**Table of mean nearest-neighbour distance and minimum direct gap for sheets that contain bismuth**

I ran PBE+D3(BJ) calculations in Quantum ESPRESSO for 20 sheets that contain bismuth. The table gives their mean nearest-neighbour distance and minimum direct gap.

\begin{tabular}{lrrr}
\hline
crystal & form & mean nearest-neighbour distance (Å) & minimum direct gap (eV) \\
\hline
BiClO & single layer & 2.5716 & 3.488 \\
LiBiCl4 & 3 layers & 2.6310 & 3.084 \\
NaBiCl4 & single layer & 2.7306 & 3.059 \\
BiIO & 2 layers & 2.6918 & 1.927 \\
BiSbS2I2 & single layer & 2.7532 & 1.871 \\
BiTeCl & single layer & 2.9696 & 1.861 \\
BiTeI & 2 layers & 3.1181 & 1.403 \\
Bi3SbTe6 & single layer & 3.0550 & 1.169 \\
LaBiS2O & single layer & 2.5127 & 0.902 \\
SnBiSbTe4 & single layer & 3.0687 & 0.831 \\
BiSbTe3 & turned 180°, Te over Te & 3.0503 & 0.825 \\
CaBiS2F & single layer & 2.5042 & 0.790 \\
Bi2S3 & parallel, S over a deeper S & 2.7764 & 0.747 \\
Bi2TeSe2 & parallel, Se over Te & 2.9433 & 0.727 \\
Bi2S2O & 2 layers & 2.5042 & 0.692 \\
Bi2Te3 & 2 layers & 3.0963 & 0.601 \\
Bi2Se2S & 2 layers & 2.8741 & 0.562 \\
Bi4TeSe5 & 2 layers & 2.9165 & 0.542 \\
BiSbSe3 & 2 layers & 2.8607 & 0.429 \\
Bi2Se3 & 3 layers & 2.9017 & 0.398 \\
\hline
\end{tabular}

I see no clear relation between mean nearest-neighbour distance and minimum direct gap in this table. Split the table by whether the crystals contain chlorine. The 4 that do average 2.873 eV in minimum direct gap, the others 0.901 eV. For minimum direct gap, BiClO is at the top with 3.488 eV. Bi2Se3 is at the bottom with 0.398 eV.